## Mean nearest-neighbour distance, band gap and formation energy of crystals that contain selenium

For 16 crystals that contain selenium, we calculated the mean nearest-neighbour distance, band gap and formation energy using r2SCAN as implemented in VASP, and the results are collected here.

| crystal | structure | mean nearest-neighbour distance (Å) | band gap (eV) | formation energy (eV/atom) |
|---|---|---|---|---|
| HgPbSe | P4/nmm | 3.005 | 0.000 | -0.4166 |
| Ca3PbSe4 | Pmmm | 2.982 | 2.237 | -1.8940 |
| Sn2SeS | P4/mmm | 2.956 | 0.000 | -0.3901 |
| AgSbTeSe | R3m | 2.918 | 0.000 | -0.1509 |
| In2TeSe | Fmmm | 2.901 | 0.196 | -0.4614 |
| CdHg4Te4Se | I-4 | 2.768 | 0.000 | -0.2713 |
| YAgSe2 | P2_12_12_1 | 2.750 | 1.572 | -1.4354 |
| Cd4TeSe3 | P3m1 | 2.680 | 0.551 | -0.6909 |
| ZnHg4Te4Se | I-4 | 2.674 | 0.000 | -0.2749 |
| Mg2ZnCdSe2S2 | C2/m | 2.608 | 1.098 | -1.0751 |
| Na3AsSe4 | I-43m | 2.589 | 0.923 | -0.8515 |
| Ga2Te2Se | Cc | 2.478 | 1.593 | -0.5003 |
| Mg5HgSe2S4 | P3m1 | 2.476 | 1.653 | -1.3522 |
| ZrGeSn2Se4S4 | C2 | 2.378 | 1.715 | -0.6130 |
| Be4TeSe7 | F-43m | 2.262 | 0.000 | -0.3513 |
| K2Na2H4Se3S | Cm | 1.911 | 3.141 | -0.7664 |

Crystals with a higher formation energy tend to have a smaller band gap. For ZrGeSn2Se4S4 and Mg2ZnCdSe2S2 the pattern is reversed: ZrGeSn2Se4S4 leads in formation energy (-0.6130 eV/atom against -1.0751 eV/atom), yet its band gap is larger (1.715 eV against 1.098 eV). We see the same departure for K2Na2H4Se3S compared with YAgSe2. The formation energy is higher for K2Na2H4Se3S (-0.7664 eV/atom against -1.4354 eV/atom), yet the band gap is larger for K2Na2H4Se3S (3.141 eV against 1.572 eV).